**Computed Debye temperature, minimum optical phonon frequency and elastic constant C13 for crystals of space group P-62m**

Each of the 6 crystals of space group P-62m in the table was calculated with PBEsol using GPAW 26.7.0, and the columns give their Debye temperature, minimum optical phonon frequency and elastic constant C13.

| crystal | elastic Debye temperature (K) | min. optical phonon at Γ (cm⁻¹) | C13 (GPa) |
|---|---|---|---|
| NaSrSb | 247 | 78 | 19.0 |
| Ti3Ta3SiGe2 | 401 | 93 | 141.9 |
| Ti3Nb3SiGe2 | 474 | 133 | 129.9 |
| Zr3Ti3SiGe2 | 471 | 143 | 107.1 |
| Ta2NbP3 | 485 | 143 | 164.9 |
| Ta2VN3 | 600 | 195 | 175.2 |

Of the crystals listed, Ta2VN3 has the highest minimum optical phonon frequency, 195 cm⁻¹, and NaSrSb the lowest, 78 cm⁻¹. On the whole, the minimum optical phonon frequency is higher where the Debye temperature is higher. Ti3Nb3SiGe2 and Zr3Ti3SiGe2 show that the rule can fail. The Debye temperature is higher for Ti3Nb3SiGe2 (474 K) than for Zr3Ti3SiGe2 (471 K), whereas the minimum optical phonon frequency is lower for Ti3Nb3SiGe2 (133 cm⁻¹) than for Zr3Ti3SiGe2 (143 cm⁻¹). A calculation of this kind does not establish that a crystal can be made, and some of the crystals considered here exist only on paper.